Computed outward shift of the neighbours, maximum shift of a host atom and defect formation energy of yttrium vacancies

Listed below are 6 yttrium vacancies together with their outward shift of the neighbours, maximum shift of a host atom and defect formation energy. These quantities were computed with PET-OMat-S, and the calculations were run in UPET 0.3.1.

| crystal | crystal structure | defect | mean outward shift of neighbours (Å) | max. shift of a host atom (Å) | defect formation energy (eV) |
|---|---|---|---|---|---|
| YS | rock salt | Y vacancy, cell of 31 atoms | 0.0 | 0.01 | 1.1 |
| YMg2 | P6_3/mmc | Y vacancy, cell of 35 atoms | 0.0 | 0.05 | 1.5 |
| CeY2H9 | P-3m1 | Y vacancy, cell of 35 atoms | 0.2 | 0.27 | 3.4 |
| YCI | – | Y vacancy, sheet, cell of 23 atoms | 0.1 | 0.20 | 4.1 |
| Y2Zr2O7 | Fd-3m | Y vacancy, cell of 43 atoms | 0.2 | 0.31 | 13.2 |
| Y2TaNbO8 | P2 | Y vacancy (site 1 of 2), cell of 23 atoms | 0.2 | 0.30 | 14.2 |

The maximum shift of a host atom and the outward shift of the neighbours vary largely in the same direction: a larger maximum shift of a host atom usually coincides with a larger outward shift of the neighbours. The values of the maximum shift of a host atom span the interval between 0.01 Å, found for the Y vacancy in YS, and 0.31 Å, found for the Y vacancy in Y2Zr2O7.